### Maximum gap near the Fermi level and outward shift of the neighbours calculated for oxygen vacancies

The table below lists the maximum gap near the Fermi level and outward shift of the neighbours of 12 oxygen vacancies. All values were calculated with PBEsol in the unnamed code.

\begin{tabular}{lrrrr}
\hline
crystal & crystal structure & defect & max. gap near the Fermi level (eV) & mean outward shift of neighbours (Å) \\
\hline
Mg5Cd2O7 & C2/m & O vacancy (site 3 of 4), cell of 41 atoms & 1.63 & 0.0 \\
LaYO3 & R32 & O vacancy (site 1 of 2), cell of 39 atoms & 2.94 & 0.0 \\
Mg2Al3GaO8 & R-3m & O vacancy (next to 3 Al and 1 Mg), cell of 27 atoms & 2.04 & 0.0 \\
Al2H2SO3 & – & O vacancy (site 3 of 3), sheet, cell of 31 atoms & 2.01 & -1.0 \\
Mg2ZnO3 & P2\_1/m & O vacancy (next to 5 Mg and 1 Zn), cell of 23 atoms & 1.95 & 0.0 \\
MgZnO2 & Pmc2\_1 & O vacancy (site 1 of 2), cell of 31 atoms & 2.15 & -0.1 \\
Na3VO4 & I-42m & O vacancy, cell of 31 atoms & 2.23 & 0.2 \\
KLi4NbO5 & P-1 & O vacancy (site 3 of 5), cell of 43 atoms & 2.79 & 0.1 \\
GeBi2O5 & Cmc2\_1 & O vacancy (1-fold site), cell of 31 atoms & 2.31 & -0.2 \\
Gd2O3 & P-3m1 & O vacancy (6-fold site), cell of 29 atoms & 2.04 & 0.1 \\
LiGaMo2O8 & P-1 & O vacancy (site 4 of 8), cell of 23 atoms & 1.79 & -0.2 \\
KClO3 & R3m & O vacancy, cell of 44 atoms & 3.37 & -0.1 \\
\hline
\end{tabular}

No clear relation between outward shift of the neighbours and maximum gap near the Fermi level could be seen in this table. The mean maximum gap near the Fermi level was 1.94 eV for the 4 crystals that contain magnesium and 2.44 eV for the remaining ones. The maximum gap near the Fermi level ranged from 1.63 eV for the O vacancy in Mg5Cd2O7 to 3.37 eV for the O vacancy in KClO3.